The mean nearest-neighbour distance, density, density of states near the Fermi level and Fermi velocity of elemental crystals as calculated

Listed here are the mean nearest-neighbour distance, density, density of states near the Fermi level and Fermi velocity of 13 elemental crystals, each value calculated with MS2 in GPAW 26.7.0.

| crystal | structure | mean nearest-neighbour distance (Å) | density (g/cm³) | DOS within 0.2 eV of the Fermi level (states/eV per atom) | mean Fermi velocity (×10⁵ m/s) |
|---|---|---|---|---|---|
| Al | P6_3/mmc | 2.8380 | 2.745 | 0.40 | 13.165 |
| V | bcc | 2.5882 | 6.338 | 1.77 | 3.923 |
| Ru | bcc | 2.6170 | 12.164 | 1.81 | 3.928 |
| Bi | bcc | 3.3778 | 11.697 | 0.63 | 14.232 |
| Co | bcc | 2.4261 | 8.902 | 0.89 | 5.082 |
| Fe | hcp | 2.3854 | 9.361 | 1.16 | 3.655 |
| Rh | fcc | 2.6843 | 12.494 | 1.19 | 6.407 |
| Cu | hcp | 2.5194 | 9.302 | 0.32 | 9.980 |
| Nb | hcp | 2.8517 | 8.439 | 1.35 | 4.808 |
| Mo | bcc | 2.7198 | 10.287 | 0.59 | 8.179 |
| Ti | bcc | 2.8141 | 4.633 | 2.29 | 2.957 |
| Zn | hcp | 2.5785 | 7.681 | 0.19 | 14.933 |
| Pt | hcp | 2.7158 | 21.559 | 1.66 | 4.187 |

In this table the largest mean nearest-neighbour distance belongs to Bi, with 3.3778 Å, and the smallest mean nearest-neighbour distance to Fe, with 2.3854 Å. The mean nearest-neighbour distance and the Fermi velocity do not appear to be related in any clear way here.